# The distance to the site's neighbours, maximum gap near the Fermi level and change in volume per atom of phosphorus-doped crystals

This table holds calculated distance to the site's neighbours, maximum gap near the Fermi level and change in volume per atom for 6 phosphorus-doped crystals. The method was LDA, run in the unnamed plane-wave code.

| crystal | crystal structure | defect | mean distance to neighbours (Å) | max. gap near the Fermi level (eV) | change in volume (%) |
|---|---|---|---|---|---|
| Si7Ge3 | Cm | P-doped, cell of 30 atoms | 2.3261 | 0.47 | -0.8 |
| Zr2SN2 | P6_3/mmc | P-doped, cell of 40 atoms | 2.9368 | 0.47 | 0.2 |
| SiGe3 | C2/m | P-doped, cell of 48 atoms | 2.3819 | 0.25 | 0.5 |
| LiNbO2 | P6_3/mmc | P-doped, cell of 32 atoms | 2.2935 | 1.36 | 5.4 |
| LaYO3 | P-3m1 | P-doped, cell of 30 atoms | 2.6365 | 2.43 | 5.4 |
| ZrO2 | P4_2/nmc | P-doped, cell of 24 atoms | 2.6381 | 1.40 | 7.7 |

Where the maximum gap near the Fermi level is larger, the change in volume per atom is mostly larger too. Check P-doped Si7Ge3 and P-doped SiGe3 for yourself. P-doped Si7Ge3 has the larger maximum gap near the Fermi level (0.47 eV, against 0.25 eV for P-doped SiGe3), yet its change in volume per atom (-0.8 %) is smaller than that of P-doped SiGe3 (0.5 %). 3 crystals in the table contain oxygen. Their mean maximum gap near the Fermi level is 1.73 eV. The others average 0.40 eV.